### Elastic constant C44, elastic constant C11 and bulk modulus of crystals that contain germanium

Here are calculated values for 10 crystals that contain germanium, covering elastic constant C44, elastic constant C11 and bulk modulus, obtained with SevenNet-l3i5+D3(BJ) using SevenNet.

```
crystal             C44 (GPa)  C11 (GPa)  bulk modulus (GPa)
GePbBr6 (P312)            2.2      18.37                  11
Cs2GeI3Cl3 (R3m)          4.1      22.02                  13
CdGeCl6 (R3)              4.1      36.35                  14
Li2AlGaGe2 (R3m)         27.9     114.43                  70
CeCuGeH (P-3m1)          47.0     192.20                 108
Mg2GeO4 (P-3m1)          62.8     176.24                 116
Hf2NiPtGe2 (P-4m2)       51.0     227.77                 165
ZrHfGe2O8 (I-4m2)        80.9     363.07                 205
Hf2SiGeO8 (I-4m2)        88.2     398.84                 221
Ti2SiGeO8 (I-4m2)        68.2     369.38                 247
```

- Of all the entries, Hf2SiGeO8 shows the highest elastic constant C11 (398.84 GPa) and GePbBr6 the lowest (18.37 GPa).
- Crystals with a higher elastic constant C11 tend to have a higher bulk modulus as well, though the trend is not strict.
- This does not hold for CeCuGeH and Mg2GeO4: the elastic constant C11 of CeCuGeH is higher (192.20 GPa compared with 176.24 GPa), but its bulk modulus is lower, 108 GPa against 116 GPa.
- Averaged over the 4 entries that contain oxygen, the elastic constant C11 is 326.88 GPa, while the remaining crystals average 101.86 GPa.